# On the maximum shift of a host atom and outward shift of the neighbours of manganese vacancies

PET-OMat-S calculations in UPET 0.3.1 give the maximum shift of a host atom and outward shift of the neighbours shown below for 10 manganese vacancies.

| crystal | crystal structure | defect | max. shift of a host atom (Å) | mean outward shift of neighbours (Å) |
|---|---|---|---|---|
| MnFeNiPt | P4mm | Mn vacancy, cell of 31 atoms | 0.1 | -0.036 |
| Mn4Se7S | R3 | Mn vacancy (next to 6 Se), cell of 23 atoms | 0.1 | 0.051 |
| MnCO3 | R-3c | Mn vacancy, cell of 39 atoms | 0.3 | 0.225 |
| Ba2MnO3 | C2/c | Mn vacancy, cell of 23 atoms | 0.6 | 0.299 |
| MnHgO3 | cubic perovskite | Mn vacancy, cell of 39 atoms | 0.3 | 0.078 |
| Mn3P2 | C2/m | Mn vacancy (11-fold site), cell of 29 atoms | 0.1 | -0.033 |
| MnFe2Ge | R-3m | Mn vacancy, cell of 31 atoms | 0.0 | 0.002 |
| Mn2Co2N | Cmmm | Mn vacancy, cell of 24 atoms | 0.1 | 0.062 |
| Mn2In2O7 | Fd-3m | Mn vacancy, cell of 43 atoms | 0.3 | 0.188 |
| MnFe3 | P4/mmm | Mn vacancy, cell of 31 atoms | 0.1 | -0.061 |

Values of outward shift of the neighbours run from -0.061 Å (the Mn vacancy in MnFe3) up to 0.299 Å (the Mn vacancy in Ba2MnO3). A larger outward shift of the neighbours mostly goes with a larger maximum shift of a host atom. One case against the tendency is the Mn vacancy in MnFe2Ge versus the Mn vacancy in MnFe3: outward shift of the neighbours 0.002 Å against -0.061 Å, but maximum shift of a host atom 0.0 Å against 0.1 Å, so the maximum shift of a host atom of the Mn vacancy in MnFe2Ge is smaller. Crystals that contain oxygen (4 in all) average 0.198 Å in outward shift of the neighbours, against -0.003 Å for the remaining ones.